Table of volume per atom and shear modulus for crystals of space group Cm that contain nitrogen

The following table holds calculated values. It gives the volume per atom and shear modulus for 13 crystals of space group Cm that contain nitrogen. The calculations used PET-MAD-S 1.6 in UPET. The mean atomic mass is fixed by the composition. It was not calculated.

```
crystal	volume per atom (Å³)	shear modulus (GPa)	mean atomic mass (u)
Ba2Sn2N3F3	16.569	43.7	61.11
ZrHf5Ga2N2	16.443	86.6	115.11
Y5GaN6	16.340	51.1	49.86
AlGa2SbN2	15.291	58.7	52.70
Al2GaSbN2	14.670	68.7	45.58
Al2GaAsN2	13.829	79.3	37.77
YGa2N3	13.503	53.2	45.06
Al3Ga3P2N4	13.473	76.7	34.01
Al2GaPN2	13.359	87.4	30.45
AlGa4InN6	11.855	99.5	42.06
Zr3NbMo2N6	11.469	150.9	53.54
ZrTa2Nb3N6	10.858	180.1	67.99
Sc2AlGaN4	10.137	143.0	30.33
```

No crystal in the table has a shear modulus above that of ZrTa2Nb3N6, which is 180.1 GPa. None has a shear modulus below that of Ba2Sn2N3F3, which is 43.7 GPa. Where the volume per atom is larger, the shear modulus is usually lower.

Compare ZrHf5Ga2N2 with YGa2N3. The volume per atom is larger for ZrHf5Ga2N2 (16.443 Å³ against 13.503 Å³). The shear modulus is higher for ZrHf5Ga2N2 (86.6 GPa against 53.2 GPa). This runs against the tendency. The mean shear modulus is 139.2 GPa for the 3 crystals that contain zirconium. It is 76.1 GPa for all other crystals. Take Al2GaPN2 87.4 GPa, Al2GaAsN2 79.3 GPa, Al2GaSbN2 68.7 GPa. These crystals differ in one element only, which moves down its group. The shear modulus falls every time.